# Films with (10-10) faces: electron affinity, minimum direct gap and ionisation energy

Using GPAW with HSE06@PBE, the electron affinity, minimum direct gap and ionisation energy were calculated for 16 films with (10-10) faces. The table below shows what came out. The atomic positions and cell shapes come from an earlier relaxation with PBE.

| crystal | crystal structure | film | electron affinity (eV) | minimum direct gap (eV) | ionisation energy (eV) |
|---|---|---|---|---|---|
| KAlMo2O8(10-10) | P-3m1 | 9.7 Å | 5.4 | 2.207 | 7.55 |
| CdS(10-10) | wurtzite | 10.9 Å | 4.3 | 2.290 | 6.60 |
| AlGa5N6(10-10) | P31m | 4.8 Å | 3.9 | 2.487 | 6.40 |
| Zn4SeS3(10-10) | – | 13 Å, Se at the surface | 3.5 | 2.722 | 6.25 |
| CdSe(10-10) | wurtzite | 3.8 Å | 3.7 | 2.472 | 6.22 |
| AlIn5N6(10-10) | P31m | 15.8 Å | 4.8 | 1.233 | 6.00 |
| ZnTe(10-10) | wurtzite | 7.5 Å | 3.2 | 2.543 | 5.75 |
| AlAs(10-10) | wurtzite | 10.5 Å | 3.5 | 2.362 | 5.75 |
| CdTe(10-10) | wurtzite | 12.1 Å | 3.9 | 1.815 | 5.74 |
| GaAs(10-10) | wurtzite | 3.5 Å | 3.4 | 2.416 | 5.69 |
| Zn3Te2O(10-10) | – | 11 Å, O at the surface | 4.4 | 1.278 | 5.67 |
| CsInI2(10-10) | P-3m1 | 9.0 Å | 2.4 | 3.322 | 5.65 |
| In2AsP(10-10) | – | 8 Å, P at the surface | 4.2 | 1.480 | 5.64 |
| HgTe(10-10) | P3_121 | 10.9 Å | 4.0 | 1.473 | 5.52 |
| Mg2Zn3SnSe3S3(10-10) | P31m | 12.1 Å | 3.2 | 2.163 | 5.41 |
| HfSiC2(10-10) | P6_3mc | 8.8 Å | 3.6 | 1.492 | 4.87 |

As a rule, crystals with a larger minimum direct gap have a smaller electron affinity, though the rule does not hold in every case. One exception is given by AlGa5N6(10-10) and Mg2Zn3SnSe3S3(10-10), with values of minimum direct gap of 2.487 eV and 2.163 eV and values of electron affinity of 3.9 eV and 3.2 eV. Here the crystal with the larger minimum direct gap, AlGa5N6(10-10), has the larger electron affinity. Taking the mean electron affinity over the 4 crystals that contain aluminium gives 4.4 eV. For the remaining crystals, the mean is 3.6 eV. The electron affinity spans a range from 2.4 eV for CsInI2(10-10) up to 5.4 eV for KAlMo2O8(10-10). These are the smallest and largest values in the table.